### Survey of point defects in crystals that contain indium: distance to the site's neighbours and maximum gap near the Fermi level

For 11 point defects in crystals that contain indium, the distance to the site's neighbours and maximum gap near the Fermi level were calculated with PBE, using VASP. The table collects the results.

\begin{tabular}{lrrrr}
\hline
crystal & crystal structure & defect & mean distance to neighbours (Å) & max. gap near the Fermi level (eV) \\
\hline
Al4GaInN6 & Cm & 16.7\% S & 2.37 & 1.098 \\
Y2Sc2InN5 & C2/m & O-doped, cell of 30 atoms & 2.43 & 0.829 \\
Al3In3SbAs5 & Cm & 11.1\% Zn & 2.52 & 0.264 \\
Sc5In2N7 & R-3m & 6.67\% Ti & 2.18 & 0.588 \\
YSc2InN4 & I-4m2 & Zr-doped, cell of 32 atoms & 2.27 & 0.776 \\
GaInSe2 & – & Zn-doped, sheet, cell of 36 atoms & 2.48 & 0.981 \\
LiInTl2F6 & Fm-3m & Ge-doped, cell of 40 atoms & 1.85 & 3.893 \\
Al3Ga2InN6 & P3m1 & Si-doped, cell of 36 atoms & 1.81 & 0.565 \\
GaInN2 & P-4m2 & Si-doped, −2\% biaxial strain in the (001) plane, cell of 32 atoms & 1.80 & 0.273 \\
Al2GaInP4 & Cm & 12.5\% Si & 2.32 & 1.222 \\
In2IBr & Amm2 & S-doped, cell of 24 atoms & 2.63 & 0.903 \\
\hline
\end{tabular}

Ge-doped LiInTl2F6 has the largest maximum gap near the Fermi level in the table, 3.893 eV, and Al3In3SbAs5 with 11.1% Zn has the smallest, at 0.264 eV. The distance to the site's neighbours does not follow the maximum gap near the Fermi level in any clear way within this set.